Each row is one of 12 single layers. The columns give mean nearest-neighbour distance and work function. Every value was calculated with PBE, using VASP 6.6.1.

| crystal | mean nearest-neighbour distance (Å) | work function (eV) |
|---|---|---|
| SnTe5 | 2.955 | 4.9 |
| FeI2 | 2.825 | 5.0 |
| Zr2Hf2Te5Se3 | 2.774 | 4.9 |
| GeSnTe2Se2 | 2.727 | 5.2 |
| CdCuBr4 | 2.601 | 6.4 |
| ReTeSe | 2.591 | 4.1 |
| ZrHfVSe6 | 2.589 | 5.5 |
| NbSnSe2S2 | 2.570 | 5.5 |
| HfPtTe2S2 | 2.546 | 4.6 |
| VWSe4 | 2.521 | 5.3 |
| ZrHfTaS6 | 2.509 | 5.2 |
| Ge | 2.377 | 4.7 |

The mean nearest-neighbour distance spans from 2.377 Å for Ge to 2.955 Å for SnTe5. No clear trend links the mean nearest-neighbour distance to the work function here. Compare CdCuBr4 and ReTeSe. Their mean nearest-neighbour distances are 2.601 Å and 2.591 Å, nearly equal. Their work functions are 6.4 eV and 4.1 eV, clearly apart.